### Films that contain aluminium, calculated band gap, surface energy and density of states near the Fermi level

15 films that contain aluminium. Columns: band gap, surface energy and density of states near the Fermi level. Values calculated with PBE, run in VASP.

```json
[
  {"crystal": "Ti3Al2Ga(001)", "crystal structure": "P2/m", "film": "20.8 Å", "band gap (eV)": 0.000, "surface energy (J/m²)": 1.72, "DOS within 0.2 eV of the Fermi level (states/eV per atom)": 1.022},
  {"crystal": "TaAl(10-10)", "crystal structure": "R-3m", "film": "6.8 Å", "band gap (eV)": 0.000, "surface energy (J/m²)": 1.86, "DOS within 0.2 eV of the Fermi level (states/eV per atom)": 0.844},
  {"crystal": "TiNbAl2Ru4(10-10)", "crystal structure": "R-3m", "film": "5.0 Å", "band gap (eV)": 0.000, "surface energy (J/m²)": 2.68, "DOS within 0.2 eV of the Fermi level (states/eV per atom)": 0.794},
  {"crystal": "Ca3Al2GaSb(100)", "crystal structure": "Imm2", "film": "4.3 Å", "band gap (eV)": 0.000, "surface energy (J/m²)": 0.70, "DOS within 0.2 eV of the Fermi level (states/eV per atom)": 0.715},
  {"crystal": "AlNi2As(100)", "crystal structure": "Pmn2_1", "film": "5.3 Å", "band gap (eV)": 0.000, "surface energy (J/m²)": 1.43, "DOS within 0.2 eV of the Fermi level (states/eV per atom)": 0.695},
  {"crystal": "MnAlCoCu(110)", "crystal structure": "P4mm", "film": "8.3 Å", "band gap (eV)": 0.000, "surface energy (J/m²)": 1.59, "DOS within 0.2 eV of the Fermi level (states/eV per atom)": 0.577},
  {"crystal": "Al3Ni(111)", "crystal structure": "Cu3Au type", "film": "6.7 Å", "band gap (eV)": 0.000, "surface energy (J/m²)": 0.70, "DOS within 0.2 eV of the Fermi level (states/eV per atom)": 0.479},
  {"crystal": "Al2NiPt(100)", "crystal structure": "Pmn2_1", "film": "8.3 Å", "band gap (eV)": 0.000, "surface energy (J/m²)": 1.60, "DOS within 0.2 eV of the Fermi level (states/eV per atom)": 0.449},
  {"crystal": "Al4CuPt(100)", "crystal structure": "I422", "film": "12.3 Å", "band gap (eV)": 0.000, "surface energy (J/m²)": 1.34, "DOS within 0.2 eV of the Fermi level (states/eV per atom)": 0.429},
  {"crystal": "YAlGe(100)", "crystal structure": "Cmcm", "film": "4.1 Å", "band gap (eV)": 0.000, "surface energy (J/m²)": 1.14, "DOS within 0.2 eV of the Fermi level (states/eV per atom)": 0.425},
  {"crystal": "AlNiAg(110)", "crystal structure": "I4mm", "film": "6.4 Å", "band gap (eV)": 0.000, "surface energy (J/m²)": 1.18, "DOS within 0.2 eV of the Fermi level (states/eV per atom)": 0.405},
  {"crystal": "Al2Ga(001)", "crystal structure": "I4/mmm", "film": "17.6 Å", "band gap (eV)": 0.000, "surface energy (J/m²)": 0.92, "DOS within 0.2 eV of the Fermi level (states/eV per atom)": 0.400},
  {"crystal": "Al2Cu(10-10)", "crystal structure": "CdI2 type", "film": "10.0 Å", "band gap (eV)": 0.000, "surface energy (J/m²)": 1.06, "DOS within 0.2 eV of the Fermi level (states/eV per atom)": 0.355},
  {"crystal": "AlCuPt(010)", "crystal structure": "Ima2", "film": "13.1 Å", "band gap (eV)": 0.000, "surface energy (J/m²)": 1.09, "DOS within 0.2 eV of the Fermi level (states/eV per atom)": 0.326},
  {"crystal": "CaAl2C2(110)", "crystal structure": "P2/m", "film": "10.0 Å", "band gap (eV)": 0.000, "surface energy (J/m²)": 0.43, "DOS within 0.2 eV of the Fermi level (states/eV per atom)": 0.217}
]
```

Where the surface energy is higher, the density of states near the Fermi level is mostly higher too. Counterexample: surface energy of AlNiAg(110) is higher than that of Ca3Al2GaSb(100) (1.18 J/m², 0.70 J/m²), yet the density of states near the Fermi level of AlNiAg(110) is lower (0.405 states/eV per atom, 0.715 states/eV per atom). AlCuPt(010) and Al3Ni(111) also go against the trend: AlCuPt(010) has the higher surface energy (1.09 J/m² vs. 0.70 J/m²), but its density of states near the Fermi level is lower (0.326 states/eV per atom vs. 0.479 states/eV per atom). The highest surface energy belongs to TiNbAl2Ru4(10-10) (2.68 J/m²) and the lowest to CaAl2C2(110) (0.43 J/m²).